The table lists mean nearest-neighbour distance and work function for 11 films with (001) faces that contain carbon, all calculated with PBEsol in GPAW.

\begin{tabular}{lrrrr}
\hline
crystal & crystal structure & film & mean nearest-neighbour distance (Å) & work function (eV) \\
\hline
Hf3V2C5(001) & – & 12 Å, V at the surface & 2.107 & 4.54 \\
Zr2Ti3C5(001) & – & 11 Å, Zr at the surface & 2.140 & 3.63 \\
Ta2VC3(001) & Immm & 9.2 Å & 2.115 & 4.05 \\
ZrTa2C3(001) & I4/mmm & 20.3 Å & 2.201 & 3.74 \\
Zn2C(001) & P4\_2/mnm & 8.2 Å & 1.952 & 4.61 \\
ZrMoC2(001) & – & 9 Å, Mo at the surface & 2.110 & 4.21 \\
WC(001) & Cmcm & 4.5 Å & 2.000 & 4.61 \\
Ta3Nb2C5(001) & – & 11 Å, Nb at the surface & 2.173 & 3.70 \\
Ta3V2C5(001) & – & 11 Å, V at the surface & 2.103 & 4.45 \\
TaC(001) & rock salt & 8.9 Å & 2.126 & 3.59 \\
TiC(001) & rock salt & 17.2 Å & 2.119 & 4.57 \\
\hline
\end{tabular}

The mean nearest-neighbour distance broadly runs against the work function: a larger work function usually comes with a smaller mean nearest-neighbour distance. Against the trend, ZrTa2C3(001) has a mean nearest-neighbour distance of 2.201 Å, larger than the 2.126 Å of TaC(001), even though its work function of 3.74 eV is larger than the 3.59 eV of TaC(001). The largest mean nearest-neighbour distance in the table is that of ZrTa2C3(001) (2.201 Å), the smallest that of Zn2C(001) (1.952 Å).